We run r2SCAN calculations in VASP 6.6.1 on 11 crystals of space group Cm and collect their density and mean nearest-neighbour distance in the table below. We work out the mean atomic mass from the formula, so it isn't a result of the calculations.

| crystal | density (g/cm³) | mean nearest-neighbour distance (Å) | mean atomic mass (u) |
|---|---|---|---|
| SiGeO4 | 2.461 | 1.64 | 27.45 |
| Sr4IBr7 | 3.643 | 3.07 | 86.39 |
| Si3Sn2 | 4.205 | 2.48 | 64.33 |
| Al2GaBAs4 | 4.403 | 2.28 | 54.27 |
| Al3Ga5As8 | 4.684 | 2.45 | 64.31 |
| Ge2Sb2Se5 | 5.417 | 2.62 | 87.07 |
| Si4PbC5 | 5.432 | 1.91 | 37.96 |
| Cd2CuGeO4 | 6.296 | 1.98 | 53.12 |
| TaNbWMoAs8 | 9.079 | 2.58 | 96.09 |
| Zr2TaNbN4 | 9.408 | 2.22 | 64.04 |
| TaW2N3 | 15.669 | 2.19 | 98.44 |

If we scan the mean nearest-neighbour distance column, Sr4IBr7 comes out on top and SiGeO4 ends up at the bottom. Mean nearest-neighbour distance and mean atomic mass tend to move together here: a larger mean nearest-neighbour distance usually comes with a higher mean atomic mass.

Si3Sn2 breaks this: its mean nearest-neighbour distance is 2.48 Å against 2.19 Å for TaW2N3, so it has the larger mean nearest-neighbour distance, yet its mean atomic mass of 64.33 u is lower than the 98.44 u of TaW2N3. The mean nearest-neighbour distance doesn't separate Zr2TaNbN4 from TaW2N3 (2.22 Å against 2.19 Å), but the mean atomic mass does: 64.04 u against 98.44 u.